## Summary of mean nearest-neighbour distance and density for crystals that contain niobium

This memo covers 9 crystals that contain niobium. Their mean nearest-neighbour distance and density were calculated with UPET 0.3.1 using PET-OMat-S, and the results are tabulated below. Unlike the other columns, the mean atomic mass is fixed by the formula and not calculated.

```
crystal	structure	mean atomic mass (u)	mean nearest-neighbour distance (Å)	density (g/cm³)
TaNbO5	Pmm2	50.6	1.8982	5.8
Hf2NbVO8	I-4	52.4	1.9984	7.9
TiNb2VO8	C2/m	34.4	2.0073	4.9
Ta3NbV2N6	P321	68.5	2.0667	10.5
NbV3C4	Pm-3m	36.7	2.1338	6.3
SrNbO3	I4/mcm	45.7	2.1793	5.6
Nb2AsC	P6_3/mmc	68.2	2.3542	7.8
TaNb3P4	Cm	72.9	2.5429	7.5
TaNbW2	Pm	160.4	2.7854	15.6
```

A higher mean atomic mass tends to go with a higher density, although not in every case. TaNb3P4 and Hf2NbVO8 are an exception: the mean atomic mass of TaNb3P4 is higher (72.9 u against 52.4 u), but its density of 7.5 g/cm³ is lower than that of Hf2NbVO8 (7.9 g/cm³). The lower density of TaNb3P4 follows from the space its atoms occupy. Its volume per atom is 16.1 Å³, against 11.0 Å³ for Hf2NbVO8, which outweighs the higher mean atomic mass. The 4 crystals that contain oxygen have a mean density of 6.0 g/cm³, against 9.5 g/cm³ for the remainder. At the top of the range for density is TaNbW2, with 15.6 g/cm³. At the bottom is TiNb2VO8, with 4.9 g/cm³.